# Maximum zone-centre phonon frequency without LO shift, volume per atom, formation energy and minimum optical phonon frequency of crystals of three elements

Below you'll find 11 crystals of three elements with their maximum zone-centre phonon frequency without LO shift, volume per atom, formation energy and minimum optical phonon frequency. These are calculated values. The method was PET-MAD-S 1.6, run in UPET 0.3.1.

```
crystal,"max. phonon at Γ, no LO shift (cm⁻¹)",volume per atom (Å³),formation energy (eV/atom),min. optical phonon at Γ (cm⁻¹)
SrCaF4 (P4/mmm),370.6,14.845,-4.26,150.1
Li6MgI8 (Fm-3m),295.9,28.684,-1.49,51.1
MgPb3S4 (R-3m),301.8,24.412,-0.91,37.8
MgHgSe2 (R3m),278.8,28.034,-0.85,36.9
Y2Al3As2 (C2/m),282.8,20.334,-0.75,85.7
Sn5PbS6 (C2/m),221.1,25.142,-0.47,-111.8
In3Sb2As (Imm2),207.5,32.631,-0.27,45.6
Zr3Nb3Ga2 (Pmm2),213.8,19.006,-0.26,80.9
In3BN4 (Cm),911.6,12.975,-0.01,-467.8
Pt2PN3 (P2_1),885.9,10.981,0.13,136.5
W4BS (I-4m2),624.1,14.148,0.43,-97.1
```

- The volume per atom ranges from 10.981 Å³ for Pt2PN3 to 32.631 Å³ for In3Sb2As.
- Crystals with a higher maximum zone-centre phonon frequency without LO shift mostly have a smaller volume per atom. It is a tendency, not a strict rule.
- Li6MgI8 and Zr3Nb3Ga2 go against this. Li6MgI8 has the higher maximum zone-centre phonon frequency without LO shift, 295.9 cm⁻¹ against 213.8 cm⁻¹. Yet its volume per atom is larger, 28.684 Å³ against 19.006 Å³.
- The 3 crystals that contain magnesium have a mean volume per atom of 27.043 Å³. The others average 18.758 Å³.

In the phonon table, a negative frequency stands for an imaginary one. An imaginary frequency means that the structure is not stable in this form.